The values below were calculated, not measured. They cover bulk modulus and shear modulus for 13 crystals that contain potassium and were obtained with PBEsol in GPAW 26.7.0.

```json
[
  {"crystal": "KNa", "structure": "CsCl type", "bulk modulus (GPa)": 5.36, "shear modulus (GPa)": 2.20},
  {"crystal": "K4CdBi2", "structure": "R-3m", "bulk modulus (GPa)": 11.99, "shear modulus (GPa)": 5.33},
  {"crystal": "K2Na2AsCl", "structure": "Pmn2_1", "bulk modulus (GPa)": 13.34, "shear modulus (GPa)": 6.47},
  {"crystal": "K3Sb", "structure": "Fm-3m", "bulk modulus (GPa)": 14.15, "shear modulus (GPa)": 7.43},
  {"crystal": "K4ZnAsP", "structure": "R3m", "bulk modulus (GPa)": 17.83, "shear modulus (GPa)": 8.53},
  {"crystal": "K2PdF6", "structure": "Fm-3m", "bulk modulus (GPa)": 19.71, "shear modulus (GPa)": 9.68},
  {"crystal": "KNaCl2", "structure": "P4/mmm", "bulk modulus (GPa)": 21.93, "shear modulus (GPa)": 11.87},
  {"crystal": "K2CuPCl6", "structure": "Fm-3m", "bulk modulus (GPa)": 40.98, "shear modulus (GPa)": 16.46},
  {"crystal": "KAl2TlH8", "structure": "Cmmm", "bulk modulus (GPa)": 33.23, "shear modulus (GPa)": 22.03},
  {"crystal": "K2NaRhF6", "structure": "Fm-3m", "bulk modulus (GPa)": 46.37, "shear modulus (GPa)": 22.54},
  {"crystal": "KAlO2", "structure": "Fd-3m", "bulk modulus (GPa)": 95.05, "shear modulus (GPa)": 35.23},
  {"crystal": "KBiO3", "structure": "cubic perovskite", "bulk modulus (GPa)": 97.59, "shear modulus (GPa)": 73.01},
  {"crystal": "KYSn2O6", "structure": "Fm-3m", "bulk modulus (GPa)": 168.20, "shear modulus (GPa)": 91.75}
]
```

A tendency showed between shear modulus and bulk modulus: the two mostly rose together. KAl2TlH8 and K2CuPCl6 did not fit the tendency. KAl2TlH8 had the higher shear modulus, 22.03 GPa against 16.46 GPa, and still the lower bulk modulus, 33.23 GPa against 40.98 GPa. The bulk modulus ranged from 5.36 GPa for KNa to 168.20 GPa for KYSn2O6. Of the crystals listed, 3 contain oxygen. Their mean bulk modulus was 120.28 GPa, that of the others 22.49 GPa.